This table holds calculated values, not measured ones: the maximum atomic spin moments of 13 crystals that contain tin, obtained with PBE in GPAW 26.7.0. All structures come from an earlier relaxation with PBEsol. The mean atomic mass is not a result of the calculations. It follows from the formula.

<table>
<tr><th>crystal</th><th>structure</th><th>mean atomic mass (u)</th><th>max. spin moment of an atom (μB)</th></tr>
<tr><td>TiSi2SnC2</td><td>P3m1</td><td>41.13</td><td>0.18</td></tr>
<tr><td>Co3Sn2Se2</td><td>R-3m</td><td>81.74</td><td>0.30</td></tr>
<tr><td>Co3Sn2S2</td><td>R-3m</td><td>68.33</td><td>0.34</td></tr>
<tr><td>CaTi2Sn2</td><td>P4/nmm</td><td>74.65</td><td>0.86</td></tr>
<tr><td>VSnS4</td><td>Cmmm</td><td>49.65</td><td>1.11</td></tr>
<tr><td>Co3Au3Sn2</td><td>P-6m2</td><td>125.64</td><td>1.16</td></tr>
<tr><td>Fe6Si2GeSn3</td><td>P-6m2</td><td>68.33</td><td>1.40</td></tr>
<tr><td>Co7Au2Sn3</td><td>P3m1</td><td>96.88</td><td>1.62</td></tr>
<tr><td>Fe6AgSn4</td><td>R-3m</td><td>83.43</td><td>2.11</td></tr>
<tr><td>HfMn6Sn6</td><td>P6/mmm</td><td>93.88</td><td>2.20</td></tr>
<tr><td>Fe9PtSn2</td><td>Cmmm</td><td>77.93</td><td>2.34</td></tr>
<tr><td>Mn3Sn</td><td>I4/mmm</td><td>70.88</td><td>2.99</td></tr>
<tr><td>MnCu2SnS4</td><td>I-42m</td><td>53.62</td><td>3.92</td></tr>
</table>

The largest maximum atomic spin moment in the table belongs to MnCu2SnS4, at 3.92 μB, and the smallest to TiSi2SnC2, at 0.18 μB. There is no clear tendency linking the maximum atomic spin moments and the mean atomic masses of these crystals. If I take the 3 crystals that contain manganese, their maximum atomic spin moments average 3.04 μB. For the rest of the table the average is 1.14 μB.

I should add that such calculations leave open whether each of these crystals can be made. Some of them exist only on paper.